Calculated mean nearest-neighbour distance and Debye temperature of crystals that contain bromine

The table lists the mean nearest-neighbour distance and Debye temperature of 12 crystals that contain bromine, calculated with MACE-MPA-0 in MACE 0.3.16.

| crystal | structure | mean nearest-neighbour distance (Å) | elastic Debye temperature (K) |
|---|---|---|---|
| CsTlI2Br | P4/mmm | 3.31 | 92.05 |
| CsTlIBr2 | P4/mmm | 3.24 | 102.36 |
| Rb3I2Br | P-3m1 | 3.62 | 110.44 |
| CsBaBr3 | Pnma | 3.34 | 111.23 |
| CsSnPbBr5 | Fmmm | 2.99 | 112.19 |
| Rb2PtBr6 | Fm-3m | 2.81 | 121.29 |
| Ag3I2Br | P-3m1 | 3.02 | 127.74 |
| CsSnI2Br | P4/mmm | 3.30 | 130.14 |
| Cs3Rb3Br2O2 | Fmmm | 3.06 | 166.88 |
| CuBr | zinc blende | 2.49 | 179.64 |
| LiBr | rock salt | 2.76 | 258.64 |
| Co2BrN | P3m1 | 1.95 | 287.32 |

The mean nearest-neighbour distance mostly fell as the Debye temperature rose across the table. Against this, CsSnI2Br had a higher Debye temperature than CsSnPbBr5 (130.14 K and 112.19 K), while its mean nearest-neighbour distance was larger (3.30 Å and 2.99 Å). The mean nearest-neighbour distance was largest for Rb3I2Br, with 3.62 Å, and smallest for Co2BrN, with 1.95 Å.